### Point defects in crystals that contain zinc and their substitution energy, change in volume per atom and distance to the site's neighbours

Each row is one of 8 point defects in crystals that contain zinc. The columns give the substitution energy, change in volume per atom and distance to the site's neighbours. These were calculated in UPET 0.3.1 with PET-OMat-S.

| crystal | crystal structure | defect | substitution energy (eV) | change in volume (%) | mean distance to neighbours (Å) |
|---|---|---|---|---|---|
| MgZnTe2 | P3m1 | N-doped, cell of 36 atoms | 1.07 | −4.850 | 2.024 |
| InGaZnO4 | R3m | B-doped, cell of 28 atoms | 1.06 | −3.022 | 1.781 |
| Zn4SeS3 | Amm2 | P-doped, cell of 32 atoms | 1.63 | −0.385 | 2.288 |
| MgZnO2 | Pmmm | Li-doped, cell of 48 atoms | 1.71 | −0.379 | 2.172 |
| ZnCd3Se4 | P-43m | Al-doped, cell of 32 atoms | −0.06 | 0.444 | 2.452 |
| SrZn2P2 | P-3m1 | Ge-doped, cell of 30 atoms | 1.60 | 0.947 | 2.526 |
| Zn5TeS4 | R3m | Se-doped, cell of 30 atoms | 0.19 | 1.083 | 2.481 |
| ZnCdTeSe | R3m | Sb-doped, cell of 28 atoms | 2.13 | 3.497 | 2.953 |

The distance to the site's neighbours and the change in volume per atom tend to rise together. A larger distance to the site's neighbours mostly goes with a larger change in volume per atom. Compare N-doped MgZnTe2 and B-doped InGaZnO4. N-doped MgZnTe2 has a larger distance to the site's neighbours, 2.024 Å against 1.781 Å. Yet its change in volume per atom is smaller, −4.850 % against −3.022 %. The distance to the site's neighbours ranges from 1.781 Å for B-doped InGaZnO4 to 2.953 Å for Sb-doped ZnCdTeSe.

The defects are neutral. Their energies are for atoms exchanged with the pure elements.